**Crystals that contain titanium: electron–phonon coupling constant, Fermi velocity and electron mean free path at 300 K**

The table holds calculated electron–phonon coupling constant, Fermi velocity and electron mean free path at 300 K of 12 crystals that contain titanium. Method: PBEsol. Program: unnamed code.

```
crystal,electron–phonon coupling λ,mean Fermi velocity (×10⁵ m/s),electron mean free path at 300 K (nm)
Ti2SiN (R3m),0.22,5.3,13
Ti2RuMo (P4/mmm),0.41,4.9,8
TiMo3 (P2/m),0.44,4.7,8
TiAl3 (Cmmm),0.31,4.5,10
TiRh3 (Cu3Au type),0.39,4.2,7
TiTaN2 (P-6m2),0.41,3.9,6
HfTi2N (Cmmm),0.20,3.7,10
TiCuRuW (P4mm),0.22,3.7,10
Ti2O (CdI2 type),0.27,3.6,7
Ti2CuMo (P4/mmm),0.58,3.2,3
LiTi2 (I4/mmm),0.30,3.0,7
TiAlCuIr (F-43m),0.86,2.8,2
```

A longer electron mean free path at 300 K mostly goes with a higher Fermi velocity. HfTi2N does not follow this. Its electron mean free path at 300 K is longer than that of Ti2RuMo, 10 nm against 8 nm. Yet its Fermi velocity is lower: 3.7 ×10⁵ m/s against 4.9 ×10⁵ m/s. A further exception follows. TiCuRuW has a longer electron mean free path at 300 K than TiMo3 (10 nm against 8 nm). Its Fermi velocity is lower (3.7 ×10⁵ m/s against 4.7 ×10⁵ m/s). The crystals that contain copper number 3. Their Fermi velocity is 3.2 ×10⁵ m/s on average, against 4.2 ×10⁵ m/s for the others. The Fermi velocity is highest for Ti2SiN (5.3 ×10⁵ m/s) and lowest for TiAlCuIr (2.8 ×10⁵ m/s).